### Crystals that contain aluminium: mean nearest-neighbour distance, formation energy and density

Calculations with rVV10 in the unnamed plane-wave code give the mean nearest-neighbour distance, formation energy and density of the 21 crystals that contain aluminium listed in the table below. Unlike the other columns, the mean atomic mass is not calculated but follows from the formula alone.

```
crystal	structure	mean nearest-neighbour distance (Å)	mean atomic mass (u)	formation energy (eV/atom)	density (g/cm³)
AlBP2	P-6m2	2.11	25	0.35	1.891
RbKAl2Cl8	Cmmm	2.53	39	-1.81	2.428
AlBP2	C2/m	2.03	25	-0.24	2.576
Al5BAsN5	P3m1	1.88	24	-0.96	3.347
Al5GaAsN5	P3m1	1.96	29	-1.04	3.685
Mg2Al2Se5	P-3m1	2.49	55	-1.03	3.827
Al5GaAs3I3	Cm	2.57	68	-0.31	3.839
AlB3As4	C2/m	2.03	45	0.29	3.946
AlBAs2	C2/m	2.12	47	0.01	4.128
Al3GaSbN3	P3m1	2.04	39	-0.96	4.352
Al4B2Sb3N3	P3m1	2.07	45	-0.04	4.423
AlBSbN	P3m1	2.03	43	0.21	4.492
Al2Ni	CdI2 type	2.49	38	-0.31	4.499
Al2Ge2O5	P-3m1	2.09	31	-1.92	4.500
Al2InAs3	P3m1	2.69	66	0.11	4.700
AlGaSbN	R3m	2.13	58	-0.09	4.909
Al3Ga3Sb2N4	P3m1	2.16	49	-0.38	4.970
Al4In2Sb3N3	P3m1	2.33	62	-0.27	5.223
AlGe2SbTe5	P3m1	2.91	104	-0.15	5.662
AlGa2Au3Se3S3	Cm	2.43	91	-0.34	6.476
Zr2AlRh4As	R-3m	2.67	87	-0.74	8.744
```

Of all the crystals in the table, AlBP2 (P-6m2) has the highest formation energy, 0.35 eV/atom, and Al2Ge2O5 the lowest, -1.92 eV/atom. One looks in vain here for a clear link between the formation energy and the mean atomic mass. Taking the 7 crystals that contain boron on their own, we find a mean formation energy of -0.05 eV/atom. For the remaining crystals the mean is -0.66 eV/atom.